Using UPET 0.3.1 at the PET-OMat-S level, the bulk modulus and maximum zone-centre phonon frequency without LO shift were computed for 13 crystals that contain gallium, and the table below reports them.

| crystal | bulk modulus (GPa) | max. phonon at Γ, no LO shift (cm⁻¹) |
|---|---|---|
| Ga4InN5 (Immm) | 185.2 | 603.8 |
| AlGa2In2N5 (R3m) | 145.4 | 729.5 |
| Sc4GaN5 (R3m) | 139.3 | 663.0 |
| YScGaN3 (Cm) | 134.6 | 631.5 |
| Mn6AlGa (Cmmm) | 126.2 | 363.0 |
| Al5GaAs3N3 (P3m1) | 92.5 | 647.0 |
| Ga7P5N2 (R3m) | 84.8 | 582.2 |
| Ga4In2As3P3 (P3m1) | 60.0 | 342.9 |
| Ga3In3Sb2As4 (P3m1) | 46.7 | 234.0 |
| Ga2In2BiAs3 (P3m1) | 43.0 | 219.7 |
| GaIn2Sb2As (Pmn2_1) | 42.6 | 226.2 |
| Ga3In2TlSb6 (Pmm2) | 37.9 | 188.7 |
| GaBi3Br3 (Pm-3m) | 35.9 | 103.4 |

Of the crystals in the table, Ga4InN5 has the highest bulk modulus, at 185.2 GPa, and GaBi3Br3 the lowest bulk modulus, at 35.9 GPa. For most pairs of crystals in the table, the one whose bulk modulus is higher also has the higher maximum zone-centre phonon frequency without LO shift. One exception is Ga4InN5 compared with Sc4GaN5. Although the bulk modulus of Ga4InN5 is higher, at 185.2 GPa against 139.3 GPa, its maximum zone-centre phonon frequency without LO shift of 603.8 cm⁻¹ is lower than the 663.0 cm⁻¹ of Sc4GaN5. The 6 crystals that contain nitrogen have a mean bulk modulus of 130.3 GPa, while the remaining crystals average 56.0 GPa.